Crystals that contain iodine compared by mean nearest-neighbour distance, formation energy, band gap and density

Computed with PBE+D3 (GPAW): mean nearest-neighbour distance, formation energy, band gap and density for 12 crystals that contain iodine.

| crystal | structure | mean nearest-neighbour distance (Å) | formation energy (eV/atom) | band gap (eV) | density (g/cm³) |
|---|---|---|---|---|---|
| CsSrI3 | cubic perovskite | 3.4486 | -1.96 | 3.7 | 3.86 |
| CsBaI3 | cubic perovskite | 3.6060 | -1.95 | 3.6 | 3.66 |
| Na3I2Cl | P-3m1 | 3.0515 | -1.66 | 3.4 | 3.38 |
| BiI3 | R-3 | 3.0992 | -0.77 | 2.4 | 5.57 |
| CdIBr | P3m1 | 2.8893 | -0.93 | 2.1 | 5.36 |
| AsI3 | R-3 | 2.8319 | -0.50 | 2.0 | 4.96 |
| SbI3 | R-3 | 3.0277 | -0.66 | 2.0 | 4.94 |
| CsGeI3 | cubic perovskite | 3.2370 | -1.15 | 0.6 | 4.56 |
| MgZnAsI | P3m1 | 2.5276 | -0.47 | 0.4 | 4.08 |
| CsSnI3 | cubic perovskite | 3.3729 | -1.25 | 0.3 | 4.34 |
| MgZnBiI | P3m1 | 2.7541 | -0.21 | 0.0 | 4.93 |
| MgZnSbI | P3m1 | 2.6846 | -0.31 | 0.0 | 4.12 |

Crystals with a higher formation energy mostly have a smaller band gap. AsI3 and CsSnI3 go against this: AsI3 has the higher formation energy (-0.50 eV/atom vs -1.25 eV/atom), yet its band gap is larger (2.0 eV vs 0.3 eV).

CsGeI3 and BiI3 go against the trend too. The formation energy is higher for BiI3 (-0.77 eV/atom against -1.15 eV/atom), but the band gap of BiI3 is larger (2.4 eV against 0.6 eV). Mean band gap: 0.1 eV for the 3 crystals that contain zinc, 2.2 eV for the others.